The net spin moment per atom and volume per atom of 15 crystals of space group Pc are tabulated below. I obtained them from calculations with PBE+U, carried out in VASP. The column with the mean atomic mass comes from the formula alone.

\begin{tabular}{lrrr}
\hline
crystal & net moment per atom (μB) & mean atomic mass (u) & volume per atom (Å³) \\
\hline
Rb6TiCrO7 & 0.133 & 48.3 & 21.84 \\
Na6Cr2O7 & 0.267 & 23.6 & 14.76 \\
MnAgSi3O8 & 0.308 & 28.9 & 14.42 \\
CoAg2GeO4 & 0.000 & 51.4 & 14.32 \\
MnCu2GeO4 & 0.000 & 39.8 & 14.17 \\
V2Ag3AuO6 & 0.167 & 59.9 & 13.81 \\
CoAg2SiO4 & 0.375 & 45.8 & 13.49 \\
LaNbMn2O6 & 0.000 & 43.8 & 12.84 \\
Mn2OF5 & 0.875 & 27.6 & 12.69 \\
Ca2FeNi3O8 & 0.571 & 31.4 & 11.82 \\
FeNiO2F2 & 0.000 & 30.8 & 11.06 \\
Co3RhO6 & 0.600 & 37.6 & 10.08 \\
Li2FeBO4 & 0.000 & 18.1 & 9.43 \\
VAl3O6 & 0.200 & 22.8 & 9.26 \\
Al3FeO6 & 0.000 & 23.3 & 9.18 \\
\hline
\end{tabular}

I see no clear relation between net spin moment per atom and mean atomic mass in this table.